We calculated the density and volume per atom of 10 crystals that contain magnesium with PBE, using VASP 6.6.1. The table shows the results. The mean atomic mass in the table is not a calculated result but follows directly from the formula.

```
crystal           density (g/cm³)  mean atomic mass (u)  volume per atom (Å³)
Ba2MgSb2 (P-3m1)              4.5                   108                  40.0
MgBe2I6 (R-3)                 3.7                    89                  39.6
KMgPd3 (P4mm)                 5.8                    77                  21.9
MgI (WC type)                 4.0                    76                  31.3
Mg3Te (P4/mmm)                3.4                    50                  24.5
Mg7Te (P6_3/mmc)              2.6                    37                  23.8
Mg4S (Pm-3m)                  1.8                    26                  23.8
Mg2Si3N (P3m1)                2.3                    24                  17.3
Mg5ZnO6 (P4/mmm)              4.0                    24                   9.7
MgH2 (Cmmm)                   0.8                     9                  18.8
```

Among these crystals, the volume per atom is largest for Ba2MgSb2 (40.0 Å³) and smallest for Mg5ZnO6 (9.7 Å³). The volume per atom and the mean atomic mass tend to rise together: a larger volume per atom usually goes with a higher mean atomic mass. Mg3Te and KMgPd3 break the pattern. The volume per atom is 24.5 Å³ for Mg3Te and 21.9 Å³ for KMgPd3, yet the mean atomic mass of Mg3Te, 50 u, is lower than the 77 u of KMgPd3.